### Calculated values: net spin moment per atom, formation energy and band gap of crystals of space group Amm2 that contain oxygen

Calculation setup: PBEsol, code VASP. The table gives net spin moment per atom, formation energy and band gap for 7 crystals of space group Amm2 that contain oxygen. The mean atomic mass is not a calculated result. It follows directly from the formula.

```
crystal      net moment per atom (μB)  formation energy (eV/atom)  mean atomic mass (u)  band gap (eV)
NaHf2FeO6                        0.50                       -2.51                 53.18          0.369
Li12Mn4SO11                      0.56                       -1.78                 18.25          0.000
LiHf2FeO6                        0.50                       -2.50                 51.58          0.305
KHf2FeO6                         0.50                       -2.54                 54.79          0.435
AlFeBi2O6                        0.36                       -1.69                 59.68          0.000
ZnCd2CuO4                        0.12                       -0.95                 52.22          0.000
NaZr2FeO6                        0.50                       -2.42                 35.73          0.466
```

In most cases, the crystal with the higher formation energy has the smaller band gap. NaZr2FeO6 goes against this: its formation energy is higher than that of NaHf2FeO6 (-2.42 eV/atom against -2.51 eV/atom), yet its band gap is larger (0.466 eV against 0.369 eV). The substitution series LiHf2FeO6 0.305 eV, NaHf2FeO6 0.369 eV, KHf2FeO6 0.435 eV shows band gap rising with every step down the group.